### Computed maximum shift of a host atom and outward shift of the neighbours for nitrogen vacancies

The table lists the maximum shift of a host atom and outward shift of the neighbours of 19 nitrogen vacancies, all calculated with PBEsol in the unnamed plane-wave code.

```
crystal        crystal structure                                                     defect  max. shift of a host atom (Å)  mean outward shift of neighbours (Å)
Hf3Nb5N8                    Pmm2                  N vacancy (site 3 of 4), cell of 31 atoms                           0.03                                 0.009
Hf2AlN                  P6_3/mmc                                N vacancy, cell of 31 atoms                           0.04                                 0.040
VWN2                        Imm2                                N vacancy, cell of 31 atoms                           0.04                                 0.000
HfTaNb4N6                   Amm2        N vacancy (next to 5 Nb and 1 Ta), cell of 23 atoms                           0.05                                 0.007
Ti4NbN5                     R-3m                  N vacancy (site 1 of 3), cell of 39 atoms                           0.05                                 0.030
Hf3Nb2CN4                   R-3m        N vacancy (next to 3 Hf and 3 Nb), cell of 39 atoms                           0.06                                 0.019
WMoN2                     Pmc2_1         N vacancy (next to 2 Mo and 4 W), cell of 31 atoms                           0.06                                -0.003
ZrHf2Ti2N5                  C2/m  N vacancy (next to 2 Hf, 2 Ti and 2 Zr), cell of 29 atoms                           0.06                                 0.049
Hf4TiC2N3                    R3m                  N vacancy (site 1 of 3), cell of 29 atoms                           0.08                                 0.056
ZrHf7CN7                      Cm                  N vacancy (site 1 of 7), cell of 31 atoms                           0.08                                 0.037
MgHf3N4                    Pm-3m        N vacancy (next to 4 Hf and 2 Mg), cell of 31 atoms                           0.09                                 0.060
YN                      P6_3/mmc                                N vacancy, cell of 47 atoms                           0.10                                 0.083
ZrSi3Ge2N8                    Pm                  N vacancy (site 8 of 8), cell of 41 atoms                           0.11                                -0.066
Y3ScAl4In4N12               P3m1                  N vacancy (site 1 of 6), cell of 23 atoms                           0.11                                 0.052
Ta4N5                       I4/m                  N vacancy (5-fold site), cell of 35 atoms                           0.12                                -0.006
Y3Sc4GaN8                   Pmmm         N vacancy (next to 2 Sc and 4 Y), cell of 31 atoms                           0.16                                 0.060
In8As5N3                   I-4m2                  N vacancy (site 1 of 2), cell of 31 atoms                           0.21                                -0.013
Ta3Al3N8                      Pm                  N vacancy (site 8 of 8), cell of 41 atoms                           0.25                                 0.023
CsCN                        Amm2                                N vacancy, cell of 35 atoms                           0.79                                -0.787
```

Of all entries, the N vacancy in CsCN shows the largest maximum shift of a host atom (0.79 Å), while the N vacancy in Hf3Nb5N8 shows the smallest (0.03 Å). We find no clear connection between the maximum shift of a host atom and the outward shift of the neighbours among these crystals. The 4 crystals that contain carbon have a mean maximum shift of a host atom of 0.25 Å, the others one of 0.10 Å.